### Table of substitution energy, distance to the site's neighbours and change in volume per atom for germanium-doped crystals

We ran PBEsol calculations in the unnamed plane-wave code on 13 germanium-doped crystals, and the table shows the resulting substitution energy, distance to the site's neighbours and change in volume per atom.

| crystal | crystal structure | defect | substitution energy (eV) | mean distance to neighbours (Å) | change in volume (%) |
|---|---|---|---|---|---|
| ScAlGa2O6 | R3 | Ge-doped, cell of 40 atoms | 5.509 | 2.01 | 2.15 |
| GaAlP2 | Pmc2_1 | Ge-doped, cell of 32 atoms | 2.042 | 2.42 | 0.82 |
| Na4HgP2 | R-3m | Ge-doped, cell of 28 atoms | 1.488 | 2.48 | 1.44 |
| HgTe | zinc blende | Ge-doped, cell of 54 atoms | 1.451 | 2.55 | -0.97 |
| Ga2In5As5P2 | R3m | Ge-doped, cell of 42 atoms | 1.367 | 2.54 | 0.59 |
| Mg2InPN4 | Pmn2_1 | Ge-doped, cell of 64 atoms | 0.997 | 1.90 | -0.55 |
| BeAg2SiS4 | I-4 | Ge-doped, cell of 40 atoms | 0.955 | 2.24 | 0.69 |
| AlAs | NiAs type | Ge-doped, cell of 48 atoms | 0.944 | 2.67 | 0.49 |
| Bi3SbSe3 | P2_1/m | Ge-doped, cell of 28 atoms | 0.827 | 2.75 | -0.50 |
| AlGaSbP | R3m | Ge-doped, cell of 28 atoms | 0.780 | 2.46 | 0.35 |
| TiNb2MoSi8 | C222 | Ge-doped, cell of 24 atoms | 0.464 | 2.84 | 0.70 |
| TiSi | Pnma | Ge-doped, cell of 32 atoms | 0.396 | 2.59 | 0.46 |
| InPt7 | Fm-3m | Ge-doped, cell of 32 atoms | 0.226 | 2.76 | -0.70 |

Looking at the distance to the site's neighbours, the values span from 1.90 Å for Ge-doped Mg2InPN4 to 2.84 Å for Ge-doped TiNb2MoSi8. As a rule of thumb for this table, a larger distance to the site's neighbours goes along with a lower substitution energy, though not in every case. One exception to this is Ge-doped GaAlP2, which has a larger distance to the site's neighbours than Ge-doped Mg2InPN4 (2.42 Å against 1.90 Å), yet its substitution energy of 2.042 eV is higher than the 0.997 eV of Ge-doped Mg2InPN4. These energies describe neutral defects, where atoms are exchanged with the pure elements.